## Estimated Vickers hardness, elastic constant C11, formation energy and bulk modulus for a set of crystals that contain aluminium

The table below holds the estimated Vickers hardness, elastic constant C11, formation energy and bulk modulus for 15 crystals that contain aluminium. All values are computed with LDA in CP2K.

```
crystal	structure	estimated Vickers hardness (GPa)	C11 (GPa)	formation energy (eV/atom)	bulk modulus (GPa)
Al2PN	R3m	9.0	191.19	-0.8482	115.30
Al3P2N	I-4m2	8.9	210.09	-0.7787	110.86
AlGa2As2N	P3m1	6.3	142.34	-0.3496	92.46
Al3AsP2	I-4m2	7.1	156.21	-0.5850	83.78
Al3AsP2	P3m1	7.1	155.40	-0.5847	83.64
Al2AsP	P-4m2	6.9	152.16	-0.5619	81.41
AlGa2As2P	P3m1	7.2	151.52	-0.4196	79.03
Al3As2P	P3m1	6.8	147.23	-0.5380	78.87
Al2InAsP2	P3m1	6.1	137.16	-0.4282	76.91
GaAl3As4	P-43m	6.6	114.09	-0.4547	74.25
Al3GaSbAs3	R3m	6.0	127.52	-0.3511	67.92
Al2GaSbAs2	P3m1	5.7	121.09	-0.3061	65.63
Al2SbAs	P3m1	5.3	114.84	-0.3054	63.46
Al4Sb3As	R3m	5.1	110.25	-0.2430	59.59
AlIn2SbAs2	P3m1	4.1	95.62	-0.1883	57.10
```

In this table Al2PN reaches the highest estimated Vickers hardness, 9.0 GPa, while AlIn2SbAs2 has the lowest estimated Vickers hardness, 4.1 GPa. As a rule, the estimated Vickers hardness is higher where the elastic constant C11 is higher, though not in every case. Al3GaSbAs3 has a higher elastic constant C11 than GaAl3As4 (127.52 GPa against 114.09 GPa), yet its estimated Vickers hardness is lower (6.0 GPa against 6.6 GPa).